## Point defects in crystals that contain tantalum and their computed density of states near the Fermi level and maximum shift of a host atom

The table below covers 11 point defects in crystals that contain tantalum. For each one it gives the density of states near the Fermi level and maximum shift of a host atom as I computed them with PBEsol in VASP.

```
crystal    crystal structure                                              defect  DOS within 0.4 eV of the Fermi level (states/eV per atom)  max. shift of a host atom (Å)
TiTaB4                P6/mmm                        Ti vacancy, cell of 23 atoms                                                        0.2                           0.03
TaW2C3                 P-6m2                  Ta-on-W antisite, cell of 24 atoms                                                        0.4                           0.03
HfTaNbC3                Imm2                 Hf-on-Ta antisite, cell of 30 atoms                                                        0.3                           0.04
TaNbVN3                 P3m1                  Nb-on-V antisite, cell of 24 atoms                                                        0.1                           0.04
Ta2Nb4C3                C2/m          Nb vacancy (site 2 of 2), cell of 26 atoms                                                        0.5                           0.07
TaCo4Mo                F-43m                 Co-on-Mo antisite, cell of 24 atoms                                                        1.5                           0.11
Ta2Nb3CN4                 Cm  Nb vacancy (next to 2 C and 4 N), cell of 29 atoms                                                        0.3                           0.16
TiTaSi2                 R-3m                    O interstitial, cell of 29 atoms                                                        0.5                           0.21
TaW3Si8               P4/mmm                    O interstitial, cell of 25 atoms                                                        0.2                           0.21
HfTaSi2               P4/mmm                        Hf vacancy, cell of 31 atoms                                                        0.5                           0.21
TaNbN2                 P-3m1                    B interstitial, cell of 33 atoms                                                        0.2                           1.51
```

In this set, the maximum shift of a host atom and the density of states near the Fermi level don't seem to be connected in any obvious way. Averaged over the 3 crystals that contain nitrogen, the maximum shift of a host atom is 0.57 Å. For the rest it is 0.11 Å.